The table holds calculated electron affinity, band gap and ionisation energy of 9 single layers that contain sulfur. Method: PBEsol. Program: VASP 6.6.1. Before these calculations, the structures had been relaxed with PBE.

\begin{tabular}{lrrr}
\hline
crystal & electron affinity (eV) & band gap (eV) & ionisation energy (eV) \\
\hline
NbMoS4 & 5.89 & 0.00 & 5.94 \\
HfSn2SeS5 & 5.67 & 0.52 & 6.18 \\
In2TeS & 3.80 & 1.50 & 5.30 \\
Sb2Te2S & 4.41 & 0.67 & 5.08 \\
Sn2Pb2SO3 & 2.63 & 1.85 & 4.48 \\
Hf3Te2SeS3 & 4.82 & 0.23 & 5.04 \\
Ge2SeS & 3.48 & 1.24 & 4.73 \\
WMoS4 & 4.15 & 1.71 & 5.86 \\
HfSeS & 5.08 & 0.77 & 5.84 \\
\hline
\end{tabular}

- The ionisation energy is highest for HfSn2SeS5 (6.18 eV) and lowest for Sn2Pb2SO3 (4.48 eV).
- Crystals with a higher ionisation energy mostly have a larger electron affinity as well.
- In2TeS and Hf3Te2SeS3 break the trend. The ionisation energy is higher for In2TeS (5.30 eV) than for Hf3Te2SeS3 (5.04 eV). The electron affinity is smaller for In2TeS (3.80 eV) than for Hf3Te2SeS3 (4.82 eV).